Calculated elastic constant C44 and transverse speed of sound of crystals that contain hafnium

For 11 crystals that contain hafnium, the elastic constant C44 and transverse speed of sound below were calculated with PBE in VASP 6.6.1.

| crystal | structure | C44 (GPa) | transverse speed of sound (km/s) |
|---|---|---|---|
| HfTl2As2S6 | P-3 | 9 | 1.61 |
| HfCdO3 | R32 | 38 | 2.22 |
| Hf2SN2 | P6_3/mmc | 75 | 2.75 |
| Hf3InN4 | Pm-3m | 87 | 3.04 |
| HfAl2 | cubic Laves | 88 | 3.55 |
| HfAl | P4/mmm | 97 | 2.62 |
| HfTiN2 | P-6m2 | 97 | 3.88 |
| HfO2 | rutile | 104 | 3.37 |
| ZrHfCN | P3m1 | 111 | 3.82 |
| HfTa2C3 | I4/mmm | 184 | 3.93 |
| HfMoN2 | P-3m1 | 221 | 4.10 |

As a tendency, the transverse speed of sound is higher where the elastic constant C44 is higher. HfAl and Hf3InN4 go against it. Although the elastic constant C44 of HfAl (97 GPa) is higher than that of Hf3InN4 (87 GPa), its transverse speed of sound (2.62 km/s) is lower than the 3.04 km/s of Hf3InN4.